Calculated Debye temperature, longitudinal speed of sound and Young's modulus for crystals that contain carbon

Each row holds one of 15 crystals that contain carbon, with its Debye temperature, longitudinal speed of sound and Young's modulus as calculated by PET-OMAD-S in UPET.

```json
[
  {"crystal": "CO2 (P4_32_12)", "elastic Debye temperature (K)": 1095.53, "longitudinal speed of sound (km/s)": 9.947, "Young's modulus (GPa)": 311.7},
  {"crystal": "Ti3CN2 (C2/m)", "elastic Debye temperature (K)": 910.79, "longitudinal speed of sound (km/s)": 9.811, "Young's modulus (GPa)": 449.6},
  {"crystal": "Ti3C2N (Immm)", "elastic Debye temperature (K)": 888.31, "longitudinal speed of sound (km/s)": 9.681, "Young's modulus (GPa)": 421.0},
  {"crystal": "NbV3C4 (Pm-3m)", "elastic Debye temperature (K)": 807.67, "longitudinal speed of sound (km/s)": 9.020, "Young's modulus (GPa)": 433.2},
  {"crystal": "TiNbCN (I-4m2)", "elastic Debye temperature (K)": 754.82, "longitudinal speed of sound (km/s)": 8.516, "Young's modulus (GPa)": 413.6},
  {"crystal": "Si7Ge2C (Cm)", "elastic Debye temperature (K)": 530.05, "longitudinal speed of sound (km/s)": 7.273, "Young's modulus (GPa)": 144.0},
  {"crystal": "Si4Ge2SnC3 (Cm)", "elastic Debye temperature (K)": 546.32, "longitudinal speed of sound (km/s)": 7.077, "Young's modulus (GPa)": 189.3},
  {"crystal": "HfNbC2 (P4/nmm)", "elastic Debye temperature (K)": 569.95, "longitudinal speed of sound (km/s)": 6.652, "Young's modulus (GPa)": 399.6},
  {"crystal": "CaZnC2O6 (R-3)", "elastic Debye temperature (K)": 498.91, "longitudinal speed of sound (km/s)": 6.492, "Young's modulus (GPa)": 100.9},
  {"crystal": "Hf2TiCN2 (Imm2)", "elastic Debye temperature (K)": 572.12, "longitudinal speed of sound (km/s)": 6.421, "Young's modulus (GPa)": 406.5},
  {"crystal": "ZrHf2C2N (P3m1)", "elastic Debye temperature (K)": 549.28, "longitudinal speed of sound (km/s)": 6.378, "Young's modulus (GPa)": 397.1},
  {"crystal": "TaSi3Ge2C2 (Cm)", "elastic Debye temperature (K)": 480.92, "longitudinal speed of sound (km/s)": 6.223, "Young's modulus (GPa)": 199.0},
  {"crystal": "HfWC2 (P4/mmm)", "elastic Debye temperature (K)": 479.29, "longitudinal speed of sound (km/s)": 5.843, "Young's modulus (GPa)": 384.3},
  {"crystal": "Hf5NbAl2C4 (P3m1)", "elastic Debye temperature (K)": 436.96, "longitudinal speed of sound (km/s)": 5.380, "Young's modulus (GPa)": 262.6},
  {"crystal": "GeSn2C (P3m1)", "elastic Debye temperature (K)": 269.61, "longitudinal speed of sound (km/s)": 4.304, "Young's modulus (GPa)": 82.4}
]
```

The Young's modulus ranges from 82.4 GPa for GeSn2C to 449.6 GPa for Ti3CN2. In most cases, a crystal whose Young's modulus is higher also has a higher Debye temperature. TiNbCN and CO2 run against this tendency: TiNbCN has the higher Young's modulus (413.6 GPa against 311.7 GPa), yet its Debye temperature is lower (754.82 K against 1095.53 K). The 4 crystals that contain germanium have a mean Young's modulus of 153.7 GPa. The others average 361.8 GPa.